The table lists the defect formation energy, maximum shift of a host atom and outward shift of the neighbours of 10 point defects in crystals that contain germanium, calculated with PET-MAD-S 1.6 in UPET.

\begin{tabular}{lrrrrr}
\hline
crystal & crystal structure & defect & defect formation energy (eV) & max. shift of a host atom (Å) & mean outward shift of neighbours (Å) \\
\hline
TiSiGe & F222 & Ti vacancy (next to 4 Ge and 6 Si), cell of 35 atoms & 3.53 & 0.2 & -0.03 \\
Si3GeSn & R3m & Si vacancy (site 1 of 6), cell of 29 atoms & 3.01 & 1.6 & -0.52 \\
Ba2SiGe & Amm2 & Ba vacancy (next to 8 Ba, 4 Ge and 3 Si), cell of 27 atoms & 2.14 & 0.2 & -0.03 \\
Si5Ge2C3 & P3m1 & Si-on-C antisite (site 2 of 3), cell of 30 atoms & 1.26 & 0.5 & 0.28 \\
PtRuSiGe & P2\_1 & Ru vacancy, cell of 31 atoms & 1.23 & 0.5 & -0.07 \\
Si3GeC2 & C222 & C vacancy (site 2 of 3), cell of 23 atoms & 0.86 & 0.3 & -0.01 \\
MoSiGe & I4mm & Ge-on-Si antisite, cell of 27 atoms & 0.57 & 0.0 & 0.02 \\
Ge7Sn & P3m1 & Sn-on-Ge antisite (site 3 of 7), cell of 32 atoms & 0.22 & 0.1 & 0.11 \\
Si3Ge4Sn & P-43m & Si-on-Ge antisite, cell of 32 atoms & 0.05 & 0.0 & -0.04 \\
Si3Ge5 & Cm & Ge-on-Si antisite (site 2 of 3), cell of 32 atoms & 0.01 & 0.0 & 0.04 \\
\hline
\end{tabular}

Where the defect formation energy is higher, the maximum shift of a host atom is usually larger too, although the relation is not strict. The tendency does not hold for the Ti vacancy in TiSiGe and the Si-on-C antisite in Si5Ge2C3. Although the Ti vacancy in TiSiGe has a higher defect formation energy (3.53 eV, against 1.26 eV for the Si-on-C antisite in Si5Ge2C3), its maximum shift of a host atom of 0.2 Å is smaller than the 0.5 Å of the Si-on-C antisite in Si5Ge2C3. The Ti vacancy in TiSiGe has the highest defect formation energy in the table, at 3.53 eV, while the Ge-on-Si antisite in Si3Ge5 has the lowest, at 0.01 eV. These are neutral defects, with energies calculated for atoms exchanged with the pure elements.